The values below are calculated, not measured. They give the maximum atomic spin moments of 9 crystals of four elements, from r2SCAN runs in VASP. Before these calculations, all structures had been relaxed with PBE+U. The mean atomic mass needs no calculation. The formula fixes it.

<table>
<tr><th>crystal</th><th>structure</th><th>mean atomic mass (u)</th><th>max. spin moment of an atom (μB)</th></tr>
<tr><td>MnAgSnO4</td><td>Pmc2_1</td><td>49.4</td><td>3.8</td></tr>
<tr><td>MnCrFeO4</td><td>Imma</td><td>32.4</td><td>4.4</td></tr>
<tr><td>CsRbV2F10</td><td>Pmc2_1</td><td>36.4</td><td>1.0</td></tr>
<tr><td>ScCoSb2O6</td><td>C2/c</td><td>44.3</td><td>3.0</td></tr>
<tr><td>Ba3Mn3Fe2O12</td><td>P-62m</td><td>44.0</td><td>3.6</td></tr>
<tr><td>KV2NiO7</td><td>P2/c</td><td>28.3</td><td>0.9</td></tr>
<tr><td>Li2FeS2O8</td><td>P2_1/c</td><td>20.1</td><td>3.7</td></tr>
<tr><td>NaLa4NiO8</td><td>Cmmm</td><td>54.7</td><td>0.8</td></tr>
<tr><td>NaCr3AgO7</td><td>Fmmm</td><td>33.2</td><td>2.4</td></tr>
</table>

The maximum atomic spin moment ranges from 0.8 μB for NaLa4NiO8 to 4.4 μB for MnCrFeO4. For these crystals, the mean atomic mass and the maximum atomic spin moment do not seem to be related. The maximum atomic spin moment averages 3.9 μB over the 3 crystals that contain manganese. Over the other crystals it averages 2.0 μB.

These calculations do not show whether all of these crystals can be made. Some of them exist only on paper.